## Table of formation energy and minimum optical phonon frequency, crystals that contain arsenic

10 crystals that contain arsenic are listed below with their formation energy and minimum optical phonon frequency. All values were calculated with PW91 in SIESTA.

```
crystal             formation energy (eV/atom)  min. optical phonon at Γ (cm⁻¹)
GaInBiAs (R3m)                           -0.13                               34
B2AsN (P-4m2)                            -0.06                              321
MgCdAsCl (P-6m2)                         -0.74                               20
LaPd2As2 (P4/mmm)                        -0.84                               56
AlIn2SbAs2 (I-4m2)                       -0.26                               42
In2AsP (R-3m)                            -0.04                               84
KMgAs (P4/nmm)                           -0.77                               92
GaInAsN (R3m)                             0.10                               49
Mg3As2 (P-3m1)                           -0.66                              100
GaInSbAs (R3m)                           -0.23                               43
```

The formation energy and the minimum optical phonon frequency show no consistent connection here. Of the listed crystals, 3 contain magnesium. Their mean formation energy is -0.72 eV/atom, against -0.21 eV/atom for the remainder. For GaInAsN the formation energy is 0.10 eV/atom, the highest formation energy listed. For LaPd2As2 it is -0.84 eV/atom, the lowest formation energy listed. These calculations do not show whether all of these crystals can be made. Some exist only on paper.